# Calculated Debye temperature and elastic constant C33 of crystals of four elements

This table contains 9 crystals of four elements together with their Debye temperature and elastic constant C33. None of the values were taken from elsewhere, since I calculated all of them with SevenNet-l3i5 in SevenNet.

```
crystal,elastic Debye temperature (K),C33 (GPa)
Sr2ZrRuO6 (P4/mmm),513,291.50
Mg2ZnCdO4 (R3m),517,279.73
MgAlInO4 (R3m),532,248.18
ScTiGa2O6 (R3),522,219.97
Mg2ZnCdSe4 (P4/mmm),288,105.26
Zn2Hg2SeS3 (P3m1),192,103.65
ZnHgSeS (R3m),183,96.39
Zn2CdHg3Se6 (P3m1),164,82.35
Cs4NbGaBr12 (R-3m),88,10.50
```

Crystals with a higher elastic constant C33 mostly have a higher Debye temperature as well, though this is a tendency and not a strict rule. I noticed at least one case that does not fit. With 291.50 GPa, the elastic constant C33 of Sr2ZrRuO6 is higher than the 248.18 GPa of MgAlInO4, but the Debye temperature of Sr2ZrRuO6 is lower, at 513 K against 532 K.

Of all the crystals in the table, Sr2ZrRuO6 has the highest elastic constant C33 (291.50 GPa) and Cs4NbGaBr12 the lowest (10.50 GPa). If I only take the 4 crystals that contain oxygen, the mean elastic constant C33 is 259.85 GPa. The other crystals give a mean of 79.63 GPa.